# Crystals of three elements and their effective hole mass and formation energy

The table lists the effective hole mass and formation energy of 10 crystals of three elements. All values were calculated with rVV10 in the unnamed plane-wave code.

```
crystal   structure  hole mass (mₑ)  formation energy (eV/atom)
SiPS3            Pc            1.32                       -0.26
SnPBr          P3m1            0.50                       -0.29
Ga2Se2S3       C2/m            0.34                       -0.43
PtSnS4         P2/m            0.49                       -0.51
ZnSnS2        P-6m2            1.31                       -0.55
CdNiCl4        C2/m            1.41                       -1.04
ZnPbO2       P2_1/m            0.88                       -1.26
ZnSn3O4        Pmm2            0.72                       -1.35
BaSnBr4      P4/nmm            1.04                       -1.73
SrPbO2       Pmc2_1            0.30                       -2.10
```

The range of the formation energy runs from -2.10 eV/atom for SrPbO2 to -0.26 eV/atom for SiPS3. For these crystals, the effective hole mass and the formation energy appear unrelated.